Here are 10 crystals of three elements with their onset of strong absorption and band gap. Every value comes from an r2SCAN calculation in VASP.

| crystal | structure | onset of absorption above 10 per μm (eV) | band gap (eV) |
|---|---|---|---|
| VCuO3 | R-3 | 0.904 | 0.71 |
| CdGeP2 | I-42d | 2.108 | 1.24 |
| MgSiAs2 | I-42d | 2.612 | 1.52 |
| Ba3As2S8 | P-3m1 | 3.392 | 1.58 |
| GaIn3S6 | P1 | 3.277 | 1.65 |
| NbTlF8 | Amm2 | 4.580 | 2.24 |
| Ga2TeS2 | I4_1md | 2.902 | 2.47 |
| ZnGeO3 | R-3 | 4.679 | 3.12 |
| SrSiO3 | cubic perovskite | 7.508 | 3.67 |
| Li3NbO4 | I-43m | 4.934 | 4.46 |

As the onset of strong absorption goes up, the band gap mostly goes up with it. Take Ba3As2S8 and Ga2TeS2: the onset of strong absorption is higher for Ba3As2S8 (3.392 eV against 2.902 eV), but the band gap is smaller (1.58 eV against 2.47 eV). Looking at onset of strong absorption, the range runs from 0.904 eV for VCuO3 up to 7.508 eV for SrSiO3.